Crystals that contain copper, minimum direct gaps

We calculated minimum direct gaps for 19 crystals that contain copper with PBE, running Elk. The values follow. Relaxation of the structures was done earlier, with PBEsol. The mean atomic masses are fixed by the formulas and were not calculated.

```
crystal               mean atomic mass (u)  minimum direct gap (eV)
AlCuO2 (R-3m)                           31                    2.594
ScGaCu2O4 (P-3m1)                       38                    1.588
GaCuO2 (P6_3/mmc)                       41                    1.698
RbTiCuN2 (P-4m2)                        45                    1.254
CuCl (wurtzite)                         49                    0.704
GaCuPCl (I2_12_12_1)                    50                    0.943
NbCu3S4 (P-43m)                         51                    2.116
InCuO2 (P6_3/mmc)                       53                    0.759
CuAgO (Cmme)                            62                    0.356
LaCuSO (P4/nmm)                         63                    1.609
Al2CuAgSe4 (I-4)                        68                    0.990
CuBr (zinc blende)                      72                    0.553
LaCuSeO (P4/nmm)                        74                    1.482
Ga2CuAgSe4 (I-4)                        78                    0.180
BaCu2Se2 (I4/mmm)                       84                    0.341
TaCu3Se4 (P-43m)                        86                    1.998
LaCuTeO (P4/nmm)                        87                    1.114
CuI (zinc blende)                       95                    1.283
TaCu3Te4 (P-43m)                       110                    1.576
```

At the ends of the minimum direct gap range stand Ga2CuAgSe4, with 0.180 eV, and AlCuO2, with 2.594 eV. The table shows no clear tendency connecting minimum direct gap with mean atomic mass. The minimum direct gap falls at every step of LaCuSO 1.609 eV, LaCuSeO 1.482 eV, LaCuTeO 1.114 eV, where a single element is replaced by the next one down its group. ScGaCu2O4 and TaCu3Te4 have nearly the same minimum direct gap, 1.588 eV and 1.576 eV, but clearly different mean atomic masses, 38 u and 110 u.